We begin with a table of 6 films with (001) faces. It shows the minimum direct gap and electron affinity of each crystal, calculated in SIESTA with revPBE. All structures had been relaxed beforehand, using PBEsol.

```
crystal       crystal structure                     film  minimum direct gap (eV)  electron affinity (eV)
SnO2(001)                rutile                    4.8 Å                      0.7                     5.4
SiGeO4(001)             P-42_1m                   16.7 Å                      0.9                     5.2
TiGe2O6(001)                 C2                   17.3 Å                      3.7                     4.5
MgSiO3(001)                C2/m                   16.5 Å                      2.9                     2.9
Sc2InN3(001)                  –  10 Å, Sc at the surface                      0.8                     2.5
YScInN3(001)                  –   10 Å, Y at the surface                      0.7                     1.6
```

Among these crystals, the electron affinity is largest for SnO2(001) and smallest for YScInN3(001), with values of 5.4 eV and 1.6 eV respectively. For the crystals listed, electron affinity and minimum direct gap appear to be unrelated.